## Calculated elastic constant C33 and shear modulus of crystals that contain carbon

The table below lists the elastic constant C33 and shear modulus of 14 crystals that contain carbon, calculated with SevenNet-l3i5 in SevenNet 0.13.0. The mean atomic mass is not a result of the calculations. It follows directly from the formula.

```
crystal     structure  C33 (GPa)  shear modulus (GPa)  mean atomic mass (u)
Ti3VCN3          P4mm     570.94               143.60                  31.1
ScNbC2           R-3m     397.58               148.88                  40.5
Si2GeSnC2        P3m1     163.68                32.98                  45.3
ZnCr4GeC2       P-6m2     253.20                50.25                  46.3
Zr5CN4         I4/mmm     452.40               126.08                  52.4
TaSiC2          P-4m2     243.39                45.35                  58.3
KAgMo2C2        P-6m2     167.77                36.53                  60.5
Zr2HfCN2         I4mm     458.01               133.70                  66.8
Eu2Sc2As2C      P-6m2     136.02                21.06                  79.4
HfTa3NbC5        I4mm     623.98               161.73                  87.4
HfTaSiC           R3m     270.06                78.49                  99.9
Hf7NbC4           R3m     216.94                53.75                 115.9
Ta8C5            R-3m     366.31                85.57                 116.0
Hf3Ta3C2N          P3     288.55                72.14                 124.0
```

- The highest shear modulus belongs to HfTa3NbC5, at 161.73 GPa. The lowest belongs to Eu2Sc2As2C, at 21.06 GPa.
- As a rule, the shear modulus tends to be higher where the elastic constant C33 is higher.
- Compare Zr2HfCN2 and ScNbC2: Zr2HfCN2 has a higher elastic constant C33, 458.01 GPa against 397.58 GPa, and still its shear modulus of 133.70 GPa is lower than the 148.88 GPa of ScNbC2.